### A table of ionisation energy, electron affinity and minimum direct gap for films that contain tin

We start with a table of 10 films that contain tin. Its columns show the ionisation energy, electron affinity and minimum direct gap, each calculated with VASP 6.6.1 at the PBE level. Before these calculations, the crystal structures were relaxed with a different method, PBEsol.

| crystal | crystal structure | film | ionisation energy (eV) | electron affinity (eV) | minimum direct gap (eV) |
|---|---|---|---|---|---|
| CdSnO3(0001) | R-3 | 15.0 Å | 6.36 | 4.84 | 1.53 |
| SrSnS3(010) | Pnma | 5.8 Å | 6.13 | 4.49 | 1.64 |
| Sn3Se2S(10-10) | P-3m1 | 14.4 Å | 4.40 | 4.17 | 0.25 |
| Ge3Sn3Te3SeS2(010) | Cm | 6.2 Å | 4.46 | 3.99 | 0.55 |
| GeSnSeS(11-20) | R3m | 8.0 Å | 4.67 | 3.88 | 0.86 |
| Si3Sn(010) | Fmm2 | 9.6 Å, H-capped | 4.52 | 3.77 | 0.95 |
| GeSn4Te2S3(010) | R3m | 8.3 Å | 4.55 | 3.75 | 0.97 |
| SnPb2TeSe2(010) | Imm2 | 12.4 Å | 4.19 | 3.49 | 0.70 |
| SnPbSeS(11-20) | R3m | 4.2 Å | 4.65 | 3.31 | 1.47 |
| SnC(10-10) | P6_3mc | 9.2 Å, H-capped | 4.52 | 2.75 | 1.76 |

The largest minimum direct gap in this table is that of SnC(10-10), 1.76 eV, while the smallest is that of Sn3Se2S(10-10), 0.25 eV. The ionisation energy and the minimum direct gap tend to rise together in this table, although not without exception. Compared with SnC(10-10), GeSnSeS(11-20) has the higher ionisation energy (4.67 eV against 4.52 eV), yet its minimum direct gap of 0.86 eV is smaller than the 1.76 eV of SnC(10-10). Compare Ge3Sn3Te3SeS2(010) with SnC(10-10). Their ionisation energy is almost identical, at 4.46 eV and 4.52 eV, yet the minimum direct gap is 0.55 eV for Ge3Sn3Te3SeS2(010) and 1.76 eV for SnC(10-10).